The following table covers 13 crystals of space group R3m. The minimum direct gaps given there were calculated in FLEUR with WC. The calculations used crystal structures that had previously been relaxed with PBEsol. The column for mean atomic mass requires no calculation, since it follows from the formula.

| crystal | mean atomic mass (u) | minimum direct gap (eV) |
|---|---|---|
| ScAlN2 | 24.99 | 3.12 |
| KNbO3 | 36.00 | 3.00 |
| ScGaN2 | 35.67 | 2.27 |
| BeCdSeS | 58.11 | 1.82 |
| ScInN2 | 46.95 | 1.32 |
| YSc3Al3N7 | 28.77 | 1.25 |
| Y2ScAlN4 | 38.22 | 1.07 |
| Si3Ge | 39.22 | 1.07 |
| Cu3TeS3Cl | 56.23 | 0.84 |
| ZnCdSe2 | 83.93 | 0.58 |
| CsGeBr3 | 89.05 | 0.49 |
| CsGeI3 | 117.25 | 0.43 |
| InAlSb2 | 96.33 | 0.37 |

The minimum direct gap ranges from 0.37 eV for InAlSb2 to 3.12 eV for ScAlN2. There is a general tendency for the minimum direct gap to be smaller where the mean atomic mass is higher. This does not hold for BeCdSeS and Y2ScAlN4. The mean atomic mass of BeCdSeS is higher, at 58.11 u against 38.22 u, but its minimum direct gap is larger, at 1.82 eV against 1.07 eV. For ScAlN2 3.12 eV, ScGaN2 2.27 eV, ScInN2 1.32 eV, in which one element is replaced by the next one down its group, the minimum direct gap falls each time. Taking separately the 3 crystals that contain germanium, I find a mean minimum direct gap of 0.66 eV, compared with 1.56 eV for the other crystals.